# Table of gap between filled and empty levels, outward shift of the neighbours and maximum shift of a host atom, point defects in crystals that contain sulfur

For 6 point defects in crystals that contain sulfur, the gap between filled and empty levels, outward shift of the neighbours and maximum shift of a host atom were calculated with PBE+D3(BJ) using VASP. The results are collected in the following table.

| crystal | crystal structure | defect | gap between filled and empty levels (eV) | mean outward shift of neighbours (Å) | max. shift of a host atom (Å) |
|---|---|---|---|---|---|
| Sb2TeSeS | R3m | Se-on-Sb antisite (6-fold site), cell of 35 atoms | 0.000 | −0.077 | 0.129 |
| Sb6Te6Se2S | Cm | S-on-Se antisite, cell of 30 atoms | 0.363 | −0.051 | 0.054 |
| Mo2Se3S | P3m1 | S-on-Se antisite (site 1 of 3), cell of 24 atoms | 0.712 | −0.023 | 0.023 |
| TiS3 | P2_1/m | Ti vacancy, −1% biaxial strain in the (001) plane, cell of 31 atoms | 0.000 | −0.017 | 0.230 |
| W4MoSe5S5 | Cm | S-on-Se antisite (site 4 of 5), cell of 30 atoms | 0.873 | −0.005 | 0.046 |
| W3MoS8 | Pmm2 | S-on-W antisite (site 2 of 3), cell of 24 atoms | 0.144 | 0.014 | 0.064 |

Crystals with a larger maximum shift of a host atom tend to have a smaller gap between filled and empty levels. The S-on-Se antisite in W4MoSe5S5 and the S-on-Se antisite in Mo2Se3S run against this tendency. The S-on-Se antisite in W4MoSe5S5 has the larger maximum shift of a host atom of the two (0.046 Å against 0.023 Å), yet its gap between filled and empty levels is larger (0.873 eV against 0.712 eV). Averaged over the 3 crystals that contain molybdenum, the gap between filled and empty levels is 0.576 eV. For the others the average is 0.121 eV.